For 7 crystals of space group C2/m, the shear modulus and lattice parameter b were calculated with PBEsol using the unnamed code and are given below.

| crystal | shear modulus (GPa) | b (Å) |
|---|---|---|
| Pb2TeO5 | 13.3 | 5.8376 |
| La2ScAlO6 | 86.5 | 5.4962 |
| ScAlIn2O6 | 89.0 | 5.4551 |
| Y2ScAlO6 | 76.8 | 5.3699 |
| Lu2ScAlO6 | 72.2 | 5.3514 |
| Hf2Ta3 | 41.6 | 4.7377 |
| ThZr2O6 | 56.3 | 3.9311 |

No consistent connection is found here between shear modulus and lattice parameter b. With 89.0 GPa, the shear modulus of ScAlIn2O6 is the highest in the table. That of Pb2TeO5, 13.3 GPa, is the lowest. Crystals that contain scandium, 4 in number, average 81.1 GPa in shear modulus, while the remaining crystals average 37.1 GPa.